**Work function and density of states near the Fermi level of films that contain tin**

This table holds calculated values of work function and density of states near the Fermi level for 12 films that contain tin. The calculations used r2SCAN and were run in VASP. Before these calculations, all structures were relaxed with a different method, PBEsol.

| crystal | crystal structure | film | work function (eV) | DOS within 0.2 eV of the Fermi level (states/eV per atom) |
|---|---|---|---|---|
| CdSnSe2(110) | P4/mmm | 11.6 Å | 4.22 | 0.164 |
| SnGeSiC(11-20) | P3m1 | 5.6 Å | 5.05 | 0.230 |
| SnP3(10-11) | R-3m | 5.4 Å | 4.10 | 0.272 |
| Li2Sn5(100) | P4/mbm | 15.3 Å | 3.77 | 0.374 |
| PtSn(11-20) | NiAs type | 6.2 Å | 4.67 | 0.380 |
| Al3Sn(100) | I4/mmm | 6.4 Å | 4.28 | 0.396 |
| AuSn4(001) | – | 10 Å, Sn at the surface | 4.49 | 0.418 |
| Ag3Sn(100) | Pmmn | 4.8 Å | 4.34 | 0.437 |
| Cu3Sn2Pb3(0001) | – | 11 Å, Cu at the surface | 4.55 | 0.473 |
| NiAg2Sn(100) | Pmn2_1 | 9.1 Å | 4.54 | 0.499 |
| Nb2CoCuSn2(11-20) | P3m1 | 4.3 Å | 4.40 | 0.900 |
| Sc3Sn(111) | Cu3Au type | 10.3 Å | 3.75 | 1.748 |

Across the table, the density of states near the Fermi level and the work function vary without a clear connection.